**Table of formation energy and mean nearest-neighbour distance for crystals that contain silicon**

We calculate the formation energy and mean nearest-neighbour distance of 13 crystals that contain silicon with PBE, using VASP, and collect the results in the table below. The mean atomic mass is not a result of the calculations. It follows directly from the formula.

| crystal | structure | formation energy (eV/atom) | mean nearest-neighbour distance (Å) | mean atomic mass (u) |
|---|---|---|---|---|
| Si2GeC5 | Cm | 0.2676 | 1.750 | 23.61 |
| Si5Ge | Imm2 | 0.0094 | 2.374 | 35.51 |
| TiNiSi2Ge2 | F222 | −0.1070 | 2.607 | 51.33 |
| ZrW3Si8 | Amm2 | −0.1158 | 2.548 | 72.29 |
| Cr3Mo3Si2 | R32 | −0.2886 | 2.421 | 62.50 |
| SrTaRu2Si2 | P4mm | −0.2929 | 2.600 | 87.81 |
| CoPd2RuSi8 | P2/m | −0.3094 | 2.373 | 49.79 |
| Co3PdSi3Ge | Pm | −0.4487 | 2.314 | 55.01 |
| Ti3TaSi4 | Fmmm | −0.4519 | 2.612 | 54.61 |
| HfPtSi2 | Pmma | −0.6125 | 2.572 | 107.44 |
| Ti3MoSi4 | Pm | −0.6378 | 2.475 | 43.99 |
| TiSi5N8 | I-4 | −0.9980 | 1.762 | 21.45 |
| Cu4SiSnO8 | F-43m | −1.0593 | 1.903 | 37.78 |

The formation energy is highest for Si2GeC5, at 0.2676 eV/atom, and lowest for Cu4SiSnO8, at −1.0593 eV/atom. In this table the mean nearest-neighbour distance does not follow the formation energy in any clear way. The 4 crystals that contain germanium have a mean formation energy of −0.0697 eV/atom. The others average −0.5296 eV/atom.